What follows is a table of mean nearest-neighbour distance, formation energy and density for 9 crystals that contain gallium, computed with PET-OMat-S in UPET 0.3.1.

| crystal | structure | mean nearest-neighbour distance (Å) | formation energy (eV/atom) | density (g/cm³) |
|---|---|---|---|---|
| AlGaInSbAs2 | Pmn2_1 | 2.565 | -0.236 | 4.8 |
| Ga2FeSe4 | P-42m | 2.447 | -0.440 | 4.9 |
| Al2GaInN4 | I-4 | 1.949 | -0.814 | 5.1 |
| Al4GaIn3 | Pm | 2.886 | 0.124 | 5.1 |
| Ga3InSb3As | Amm2 | 2.617 | -0.164 | 5.3 |
| ScAlGa2N4 | R3m | 2.124 | -0.784 | 5.6 |
| Ga3Sn | Cm | 2.598 | 0.045 | 5.9 |
| GaSn | NiAs type | 2.937 | 0.049 | 6.3 |
| ScGaIn2N4 | I-4m2 | 2.199 | -0.302 | 6.9 |

There is a tendency for formation energy and mean nearest-neighbour distance to rise together: where the formation energy is higher, the mean nearest-neighbour distance is usually larger too. Against the tendency, Al4GaIn3 and GaSn stand the other way round in mean nearest-neighbour distance: Al4GaIn3 has the higher formation energy (0.124 eV/atom vs. 0.049 eV/atom), but a mean nearest-neighbour distance of 2.886 Å, which is smaller than 2.937 Å.